Set out below are the band gap and mean nearest-neighbour distance of 10 single layers. Every value was calculated with GPAW 26.7.0, using PBE+D3(BJ).

```
crystal     band gap (eV)  mean nearest-neighbour distance (Å)
Bi5SbTe8Se           0.82                                3.050
MgIBr                3.57                                2.777
WMo2SnTe8            0.00                                2.773
NbWTe4               0.00                                2.770
SbAsTeSe2            0.81                                2.769
ScNbSe4              0.00                                2.600
PtBrCl               0.00                                2.561
NbS2                 0.00                                2.471
TaNbS4               0.00                                2.469
ScNbS4               0.00                                2.463
```

There is a general tendency for the mean nearest-neighbour distance to be larger in those crystals whose band gap is larger. The tendency does not hold for SbAsTeSe2 and WMo2SnTe8. Although the band gap of SbAsTeSe2 is larger (0.81 eV as against 0.00 eV), its mean nearest-neighbour distance of 2.769 Å is smaller than the 2.773 Å of WMo2SnTe8. At 3.050 Å, the mean nearest-neighbour distance of Bi5SbTe8Se is the largest in the table, whereas that of ScNbS4, at 2.463 Å, is the smallest.